# Results for crystals of space group R3: density, band gap and mean nearest-neighbour distance

This table holds the calculated density, band gap and mean nearest-neighbour distance of 19 crystals of space group R3. The calculations were done in Quantum ESPRESSO 7.5 at the PBEsol level. Keep in mind that the mean atomic mass comes from the chemical formula, not from the calculations.

| crystal | density (g/cm³) | mean atomic mass (u) | band gap (eV) | mean nearest-neighbour distance (Å) |
|---|---|---|---|---|
| Sc3GaO6 | 4.5 | 30 | 4.335 | 2.01 |
| Li4Ta3NbO12 | 6.8 | 43 | 3.580 | 1.94 |
| NaLi3Nb4O12 | 4.6 | 30 | 3.304 | 1.94 |
| Al5InN6 | 4.1 | 28 | 2.911 | 1.91 |
| YAlGaBiO6 | 7.4 | 49 | 2.881 | 1.99 |
| MgTiCdSnO6 | 5.7 | 40 | 2.586 | 2.00 |
| MgCdGe2O6 | 6.0 | 38 | 2.499 | 1.93 |
| Li2TaVO6 | 5.7 | 34 | 2.442 | 1.86 |
| YAlIn2O6 | 6.1 | 44 | 2.372 | 2.01 |
| Mg2CdO3 | 4.4 | 35 | 1.519 | 2.00 |
| Au6AsPS6 | 8.6 | 106 | 1.327 | 2.28 |
| Hf2InCuO6 | 8.5 | 63 | 1.097 | 2.03 |
| Pt4Bi5P3 | 12.4 | 160 | 0.000 | 2.53 |
| InAu4Sb | 14.4 | 171 | 0.000 | 2.82 |
| Ta3V3GaGe | 11.6 | 105 | 0.000 | 2.53 |
| Cr2InCuSe6 | 6.3 | 76 | 0.000 | 2.49 |
| Ta5NbN6 | 11.7 | 90 | 0.000 | 1.97 |
| Cr3ReSi4 | 7.7 | 57 | 0.000 | 2.31 |
| NiRu3Si4 | 7.9 | 59 | 0.000 | 2.38 |

Crystals with a higher mean atomic mass mostly have a higher density as well. An exception: Cr2InCuSe6 has a mean atomic mass of 76 u and Cr3ReSi4 one of 57 u, so the mean atomic mass of Cr2InCuSe6 is higher. Even so, the density of Cr2InCuSe6 (6.3 g/cm³) is lower than that of Cr3ReSi4 (7.7 g/cm³). For Cr2InCuSe6 the atoms are heavier than for Cr3ReSi4, yet the density is lower. The volume per atom explains this: 19.88 Å³ for Cr2InCuSe6 against 12.22 Å³ for Cr3ReSi4. Density is mass over volume per atom, so the larger volume wins. The mean density is 6.0 g/cm³ for the 10 crystals that contain oxygen and 9.4 g/cm³ for all others. The density is highest for InAu4Sb (14.4 g/cm³) and lowest for Al5InN6 (4.1 g/cm³).